Calculated formation energy, mean nearest-neighbour distance and density are given here for 9 crystals of space group P-3m1. The method is r2SCAN, and the program is VASP. The mean atomic mass is not a calculated result. It follows from the formula.

```json
[
  {"crystal": "La2Al3BiO9", "formation energy (eV/atom)": -3.21, "mean nearest-neighbour distance (Å)": 2.041, "density (g/cm³)": 7.322, "mean atomic mass (u)": 47.45},
  {"crystal": "Sr3TaNb2O9", "formation energy (eV/atom)": -3.15, "mean nearest-neighbour distance (Å)": 2.173, "density (g/cm³)": 6.493, "mean atomic mass (u)": 51.57},
  {"crystal": "KIrS2", "formation energy (eV/atom)": -0.87, "mean nearest-neighbour distance (Å)": 2.600, "density (g/cm³)": 6.013, "mean atomic mass (u)": 73.86},
  {"crystal": "NbMoN2", "formation energy (eV/atom)": -0.85, "mean nearest-neighbour distance (Å)": 2.190, "density (g/cm³)": 8.555, "mean atomic mass (u)": 54.22},
  {"crystal": "MnCdSe2", "formation energy (eV/atom)": -0.75, "mean nearest-neighbour distance (Å)": 2.767, "density (g/cm³)": 6.204, "mean atomic mass (u)": 81.32},
  {"crystal": "Cd2PbSe3", "formation energy (eV/atom)": -0.66, "mean nearest-neighbour distance (Å)": 2.891, "density (g/cm³)": 7.389, "mean atomic mass (u)": 111.49},
  {"crystal": "CaZn2Sb2", "formation energy (eV/atom)": -0.56, "mean nearest-neighbour distance (Å)": 2.794, "density (g/cm³)": 5.385, "mean atomic mass (u)": 82.87},
  {"crystal": "Ag3Bi2PSe6", "formation energy (eV/atom)": -0.17, "mean nearest-neighbour distance (Å)": 2.828, "density (g/cm³)": 7.426, "mean atomic mass (u)": 103.86},
  {"crystal": "Ag5AuSn6", "formation energy (eV/atom)": 0.04, "mean nearest-neighbour distance (Å)": 2.827, "density (g/cm³)": 8.682, "mean atomic mass (u)": 120.71}
]
```

Where the formation energy is higher, the mean atomic mass is usually higher too. Compare NbMoN2 with KIrS2. The formation energy of NbMoN2 is higher: -0.85 eV/atom against -0.87 eV/atom. The mean atomic mass of NbMoN2 is lower: 54.22 u against 73.86 u.